For 9 crystals that contain oxygen we collect here the band gaps, obtained from calculations with revPBE in Elk. Before these calculations, all structures were relaxed with PBEsol. Only the mean atomic mass is not a calculated quantity here. It is determined by the chemical formula.

```
crystal       structure  band gap (eV)  mean atomic mass (u)
Zr2CO            P4/mmm            0.0                  52.6
SnPbBi2O6           R-3            1.8                  84.0
SrCaTi2O6         Fm-3m            1.9                  31.9
Na2O       antifluorite            2.1                  20.7
BaTiO3              R3m            2.4                  46.6
LaIO             P4/nmm            3.3                  93.9
ZrO2           P4_2/nmc            4.1                  41.1
ZrHf3O8           P-42m            4.5                  62.9
SiO2              Fd-3m            5.6                  20.0
```

The band gap spans a range from 0.0 eV for Zr2CO to 5.6 eV for SiO2. The mean atomic mass does not follow the band gap in any recognisable way across this set.